Here are 8 crystals that contain mercury. For each I give the effective hole mass and minimum direct gap as I calculated them at the LAK level with VASP. All structures had been relaxed with r2SCAN first, and I used them as they were.

\begin{tabular}{lrrr}
\hline
crystal & structure & hole mass (mₑ) & minimum direct gap (eV) \\
\hline
ZnCdHg2Te4 & Pmm2 & 0.1 & 0.44 \\
CdHgSeS & P3m1 & 0.2 & 0.47 \\
Cd4HgTe5 & I-4 & 0.2 & 0.94 \\
Zn2Cd3HgTe6 & Cm & 0.2 & 0.95 \\
MgHg3S4 & Pm & 0.3 & 0.85 \\
Zn2Cd3HgSe6 & Cm & 0.3 & 1.12 \\
Zn2Cd3HgS6 & Cm & 0.5 & 1.69 \\
AgHgAsS3 & Cc & 1.1 & 1.77 \\
\hline
\end{tabular}

As far as I can see, minimum direct gap and effective hole mass tend to rise together here. One case that goes against this is Zn2Cd3HgTe6 and MgHg3S4: Zn2Cd3HgTe6 has the larger minimum direct gap of the two (0.95 eV against 0.85 eV), yet its effective hole mass of 0.2 mₑ is smaller than the 0.3 mₑ of MgHg3S4. The series Zn2Cd3HgS6 1.69 eV, Zn2Cd3HgSe6 1.12 eV, Zn2Cd3HgTe6 0.95 eV shows the minimum direct gap dropping steadily as the element moves down the group. I get the largest minimum direct gap for AgHgAsS3 (1.77 eV) and the smallest minimum direct gap for ZnCdHg2Te4 (0.44 eV).